### Calculated bulk modulus, minimum optical phonon frequency and maximum zone-centre phonon frequency without LO shift of crystals that contain boron

For 12 crystals that contain boron, the table gives bulk modulus, minimum optical phonon frequency and maximum zone-centre phonon frequency without LO shift as calculated with PBEsol in VASP.

| crystal | structure | bulk modulus (GPa) | min. optical phonon at Γ (cm⁻¹) | max. phonon at Γ, no LO shift (cm⁻¹) |
|---|---|---|---|---|
| InBSbN | R3m | 96.07 | 79 | 894 |
| B2Te5 | I4/m | 27.69 | 85 | 633 |
| AlB3As2P2 | Cm | 118.53 | 55 | 726 |
| B3AsO6 | C2 | 53.87 | 126 | 1468 |
| LuRh3B | Pm-3m | 211.43 | 114 | 567 |
| LiSiBS4 | I-4 | 48.34 | 123 | 662 |
| RuB2 | Fddd | 318.75 | 272 | 692 |
| AlB2SbP2 | I-4m2 | 110.42 | 127 | 648 |
| GaB2P3 | I-4m2 | 132.79 | 132 | 727 |
| ScB2C2 | P4/mbm | 195.01 | 186 | 1421 |
| Ti4BN3 | Pm-3m | 269.09 | 273 | 672 |
| CaSnB2O6 | R-3 | 124.10 | 164 | 1222 |

A higher bulk modulus tends to go with a higher minimum optical phonon frequency. Exceptions exist. For AlB3As2P2, the bulk modulus is 118.53 GPa and the minimum optical phonon frequency 55 cm⁻¹, for LiSiBS4 they are 48.34 GPa and 123 cm⁻¹, so the bulk modulus of AlB3As2P2 is higher while its minimum optical phonon frequency is lower. Ti4BN3 has the highest minimum optical phonon frequency, 273 cm⁻¹, and AlB3As2P2 the lowest, 55 cm⁻¹.